I calculated the maximum gap near the Fermi level and maximum atomic spin moment of 17 point defects in crystals that contain titanium with PBEsol, using Quantum ESPRESSO, and the values are collected below.

| crystal | crystal structure | defect | max. gap near the Fermi level (eV) | max. spin moment of an atom (μB) |
|---|---|---|---|---|
| Ba2TiPbO6 | Fm-3m | 16.7% N | 0.37 | 0.619 |
| MgTiGeO5 | Amm2 | Cu-doped, cell of 48 atoms | 1.24 | 0.580 |
| Zr2TiGeO8 | Cm | 6.25% N | 2.22 | 0.530 |
| HfTiO4 | Pmc2_1 | 6.25% N | 1.47 | 0.530 |
| TiSiO4 | P2/c | 4.17% N | 1.42 | 0.528 |
| BaSrTi2O6 | Amm2 | N-doped, cell of 30 atoms | 1.04 | 0.518 |
| BaTiO3 | Pmm2 | N-doped, +0.8% biaxial strain in the (100) plane, cell of 40 atoms | 0.97 | 0.517 |
| ZrTiPb2O6 | Pmm2 | N-doped, cell of 40 atoms | 1.77 | 0.513 |
| MgHfTiO5 | C2/m | La-doped, cell of 48 atoms | 2.25 | 0.416 |
| SrTi2PbO6 | Pmm2 | 8.33% N | 1.20 | 0.403 |
| MgTiO3 | R-3 | 16.7% P | 0.88 | 0.396 |
| ZrHfTi2O8 | Cmm2 | 12.5% P | 0.64 | 0.343 |
| SrTiO3 | P4/mmm | P-doped, +1% biaxial strain in the (001) plane, cell of 30 atoms | 0.39 | 0.324 |
| HfTi3O8 | P2 | 6.25% F | 2.84 | 0.238 |
| TiCoCuO4 | Imma | Co-on-Ti antisite, cell of 28 atoms | 0.47 | 0.122 |
| TiO2 | Pbcn | 12.5% Ga | 2.43 | 0.119 |
| TiGeO3 | – | Li-doped, sheet, cell of 30 atoms | 1.00 | 0.102 |

The maximum gap near the Fermi level ranges from 0.37 eV for Ba2TiPbO6 with 16.7% N to 2.84 eV for HfTi3O8 with 6.25% F. I find no clear link between the maximum atomic spin moment and the maximum gap near the Fermi level in this set.